The table below lists the volume per atom, band gap and density of 11 crystals that contain tellurium, all calculated with HSE06 in the unnamed plane-wave code.

```
crystal,volume per atom (Å³),band gap (eV),density (g/cm³)
ZnCuAgSiTe4 (I-4),28.49,1.0,5.65
Zn3In3AsP2Te3 (Cm),27.75,1.1,5.29
ZnCd4Te4Se (I-4m2),32.72,1.5,5.60
SiTe2 (CdI2 type),29.57,0.0,5.30
Mg2CdHg2Te5 (Imm2),34.69,1.4,5.75
CdCu2SiTe4 (Aem2),28.63,0.0,5.64
AgTeCN (R3m),30.16,2.7,3.60
Mg2Hg3Te5 (I-4m2),34.69,1.0,6.17
Al2TeSeS (Cc),27.35,3.4,3.55
HfTi2Te3 (P-62c),21.66,0.0,8.40
MgTe (NiAs type),26.09,1.5,4.83
```

Of the crystals listed, 3 contain silicon. Their mean band gap is 0.3 eV, while the others have a mean of 1.6 eV. On the whole, band gap and density pull in opposite directions here: where the band gap is larger, the density is usually lower. Exceptions exist. For Mg2CdHg2Te5, the band gap is 1.4 eV and the density 5.75 g/cm³, for SiTe2 they are 0.0 eV and 5.30 g/cm³, so the band gap of Mg2CdHg2Te5 is larger while its density is higher.